# Ionisation energy, electron affinity and minimum direct gap across films with (0001) faces that contain oxygen

The table below lists ionisation energy, electron affinity and minimum direct gap for 7 films with (0001) faces that contain oxygen, all calculated with r2SCAN+rVV10 in VASP. Before these calculations, all structures had been relaxed with PBE.

| crystal | crystal structure | film | ionisation energy (eV) | electron affinity (eV) | minimum direct gap (eV) |
|---|---|---|---|---|---|
| MgSiO3(0001) | R-3 | 9.1 Å | 5.5 | 0.8 | 4.9 |
| In2O3(0001) | R-3c | 4.9 Å | 5.8 | 4.2 | 1.6 |
| La2O3(0001) | P-3m1 | 12.4 Å | 5.8 | 1.4 | 4.5 |
| Al2O3(0001) | R-3c | 13.1 Å | 6.9 | 1.4 | 5.5 |
| SnO2(0001) | P3_221 | 10.6 Å | 7.8 | 5.7 | 2.1 |
| GeO2(0001) | P3_221 | 9.6 Å | 8.7 | 4.9 | 3.9 |
| SiO2(0001) | P3_221 | 7.3 Å | 8.8 | 4.9 | 4.0 |

There is a general tendency for a larger minimum direct gap to come with a smaller electron affinity. GeO2(0001) and In2O3(0001) don't fit this. The minimum direct gap of GeO2(0001) is larger (3.9 eV vs. 1.6 eV), but its electron affinity of 4.9 eV is larger than the 4.2 eV of In2O3(0001).